Computed band gap and onset of strong absorption: crystals that contain barium

Each row of the table below is one of 12 crystals that contain barium. The columns give the band gap and onset of strong absorption, which we calculated with PBEsol in VASP 6.6.1. With PBEsol, calculated band gaps usually come out smaller than measured ones.

| crystal | structure | band gap (eV) | onset of absorption above 10 per μm (eV) |
|---|---|---|---|
| BaHfP2O8 | P-3m1 | 4.46 | 5.38 |
| BaTa2Bi2O9 | I4/mmm | 2.10 | 3.51 |
| BaHfSb2O8 | P-3m1 | 2.37 | 3.45 |
| Ba3P2S8 | P-3m1 | 1.76 | 3.24 |
| Ba2TaBiO6 | C2/m | 2.38 | 3.18 |
| Ba3PdO4 | I4/mmm | 2.10 | 3.18 |
| Ba2TaBiO6 | R-3 | 2.45 | 3.16 |
| Ba3AsPS8 | P3m1 | 1.06 | 2.95 |
| Ba3PbO4 | Amm2 | 1.76 | 2.79 |
| Ba3SnO4 | Amm2 | 1.54 | 2.66 |
| BaSrSb2O6 | Cm | 0.80 | 1.76 |
| BaSrBi2O6 | Cm | 0.15 | 1.02 |

When we sorted the crystals by onset of strong absorption, the band gap mostly rose along with it: where the onset of strong absorption was higher, the band gap was usually larger too. The trend breaks for BaTa2Bi2O9 and Ba2TaBiO6 (R-3). Although the onset of strong absorption of BaTa2Bi2O9 is higher (3.51 eV, compared with 3.16 eV for Ba2TaBiO6 (R-3)), the band gap of BaTa2Bi2O9 is smaller (2.10 eV, compared with 2.45 eV).